For 7 crystals of space group R-3m, I computed the mean nearest-neighbour distance and effective electron mass with VASP at the MS2 level, and the results are collected in the following table.

| crystal | mean nearest-neighbour distance (Å) | electron mass (mₑ) |
|---|---|---|
| Cs2O | 2.848 | 0.4 |
| CsLaS2 | 3.073 | 0.6 |
| CsYS2 | 2.950 | 0.5 |
| CuBiF4 | 2.296 | 0.9 |
| CuBiCl4 | 2.420 | 0.9 |
| B6As | 1.778 | 0.3 |
| CaAs2C | 2.084 | 0.8 |

Of the crystals in the table, 3 contain caesium. Their mean effective electron mass is 0.5 mₑ, compared with 0.7 mₑ for the remaining ones. Sorting the crystals by mean nearest-neighbour distance does not bring their effective electron masses into any recognizable pattern.